Shear modulus and minimum optical phonon frequency of crystals of space group P4/mmm

For 14 crystals of space group P4/mmm, shear modulus and minimum optical phonon frequency were calculated with WC, using SIESTA.

| crystal | shear modulus (GPa) | min. optical phonon at Γ (cm⁻¹) |
|---|---|---|
| Ba2ZrPbO6 | 83.1 | -72.45 |
| Sr2ZrPbO6 | 77.2 | -180.68 |
| TiGa | 72.8 | 193.11 |
| LiPSe2 | 40.2 | -334.44 |
| MgPd | 36.2 | 241.05 |
| Cd3BN3 | 34.9 | 51.76 |
| Y2ZnRh | 33.4 | 94.44 |
| SrCaPCl | 30.6 | 92.68 |
| Pb2SeS | 30.2 | 27.04 |
| SrCaPBr | 28.4 | 68.95 |
| SrCaPI | 24.1 | -34.01 |
| BaCa2PbS | 22.8 | -53.03 |
| BaCa2PbSe | 18.4 | -69.85 |
| CsPbBr2Cl | 9.6 | -33.05 |

The minimum optical phonon frequency does not follow the shear modulus in any clear way here. Among the 3 crystals that contain selenium, the mean minimum optical phonon frequency is -125.75 cm⁻¹. Among the others it is 33.52 cm⁻¹. Where the table shows a negative frequency, the mode is imaginary. The structure in this form is then not stable.